Here are 11 films with (110) faces. The columns show ionisation energy and band gap. These are calculated values. The method is PBEsol, and the program is GPAW 26.7.0. A separate method was used for the structures. They were relaxed with LDA first.

<table>
<tr><th>crystal</th><th>crystal structure</th><th>film</th><th>ionisation energy (eV)</th><th>band gap (eV)</th></tr>
<tr><td>In5Bi2Sb3(110)</td><td>–</td><td>11 Å, Bi at the surface</td><td>4.2</td><td>0.470</td></tr>
<tr><td>GaSb(110)</td><td>zinc blende</td><td>17.1 Å</td><td>4.5</td><td>0.476</td></tr>
<tr><td>InSb(110)</td><td>–</td><td>11 Å, Sb at the surface</td><td>4.5</td><td>0.543</td></tr>
<tr><td>ZrSnS4(110)</td><td>Imma</td><td>7.6 Å</td><td>6.1</td><td>0.926</td></tr>
<tr><td>InCuTe2(110)</td><td>I-42d</td><td>4.3 Å</td><td>4.6</td><td>0.959</td></tr>
<tr><td>SrO(110)</td><td>rock salt</td><td>9.0 Å</td><td>3.1</td><td>1.710</td></tr>
<tr><td>CdTe(110)</td><td>zinc blende</td><td>4.5 Å</td><td>5.3</td><td>2.000</td></tr>
<tr><td>Ta2O5(110)</td><td>Cmmm</td><td>11.0 Å</td><td>6.5</td><td>2.382</td></tr>
<tr><td>SiS2(110)</td><td>I-42d</td><td>17.1 Å</td><td>6.4</td><td>2.395</td></tr>
<tr><td>ZrHfO4(110)</td><td>I4_1/a</td><td>7.1 Å</td><td>5.7</td><td>3.485</td></tr>
<tr><td>CaF2(110)</td><td>fluorite</td><td>9.4 Å</td><td>6.6</td><td>5.774</td></tr>
</table>

There is a trend here. Where the ionisation energy is higher, the band gap is mostly larger as well. GaSb(110) and SrO(110) break this trend. GaSb(110) has the higher ionisation energy of the two, 4.5 eV against 3.1 eV. Yet its band gap is smaller: 0.476 eV against 1.710 eV.

ZrSnS4(110) and CdTe(110) likewise go against the tendency. The ionisation energy of ZrSnS4(110) is 6.1 eV, and that of CdTe(110) is 5.3 eV. The higher ionisation energy belongs to ZrSnS4(110). Even so, ZrSnS4(110) has the smaller band gap. Its value is 0.926 eV, compared with 2.000 eV for CdTe(110). The mean band gap is 0.496 eV for the 3 crystals that contain antimony. It is 2.454 eV for the remaining ones. Ta2O5(110) and CaF2(110) are close in ionisation energy, with 6.5 eV and 6.6 eV. They differ clearly in band gap. The values are 2.382 eV and 5.774 eV.